## Maximum zone-centre phonon frequency without LO shift and mean nearest-neighbour distance in a set of crystals of space group P4/mmm that contain aluminium

For 10 crystals of space group P4/mmm that contain aluminium, the table gives the maximum zone-centre phonon frequency without LO shift and mean nearest-neighbour distance. These values come from calculations with SCAN, carried out in VASP.

```json
[
  {"crystal": "TiAl", "max. phonon at Γ, no LO shift (cm⁻¹)": 271, "mean nearest-neighbour distance (Å)": 2.8144},
  {"crystal": "TaAl", "max. phonon at Γ, no LO shift (cm⁻¹)": 289, "mean nearest-neighbour distance (Å)": 2.7953},
  {"crystal": "YAlN2", "max. phonon at Γ, no LO shift (cm⁻¹)": 628, "mean nearest-neighbour distance (Å)": 2.2805},
  {"crystal": "InAlN2", "max. phonon at Γ, no LO shift (cm⁻¹)": 679, "mean nearest-neighbour distance (Å)": 2.2017},
  {"crystal": "ScAlN2", "max. phonon at Γ, no LO shift (cm⁻¹)": 661, "mean nearest-neighbour distance (Å)": 2.1542},
  {"crystal": "GaAlN2", "max. phonon at Γ, no LO shift (cm⁻¹)": 697, "mean nearest-neighbour distance (Å)": 2.0625},
  {"crystal": "ZrAl2PbO6", "max. phonon at Γ, no LO shift (cm⁻¹)": 826, "mean nearest-neighbour distance (Å)": 1.9820},
  {"crystal": "SrZrAl2O6", "max. phonon at Γ, no LO shift (cm⁻¹)": 835, "mean nearest-neighbour distance (Å)": 1.9770},
  {"crystal": "CaZrAl2O6", "max. phonon at Γ, no LO shift (cm⁻¹)": 845, "mean nearest-neighbour distance (Å)": 1.9641},
  {"crystal": "MgZrAl2O6", "max. phonon at Γ, no LO shift (cm⁻¹)": 894, "mean nearest-neighbour distance (Å)": 1.9479}
]
```

On the whole, crystals with a higher maximum zone-centre phonon frequency without LO shift have a smaller mean nearest-neighbour distance, though there are exceptions. The tendency does not always hold. For InAlN2 the maximum zone-centre phonon frequency without LO shift is 679 cm⁻¹, for ScAlN2 it is 661 cm⁻¹. The mean nearest-neighbour distance of InAlN2 is 2.2017 Å, which is larger than the 2.1542 Å of ScAlN2. With one element exchanged for its heavier group partner each time, the maximum zone-centre phonon frequency without LO shift goes down throughout: MgZrAl2O6 894 cm⁻¹, CaZrAl2O6 845 cm⁻¹, SrZrAl2O6 835 cm⁻¹.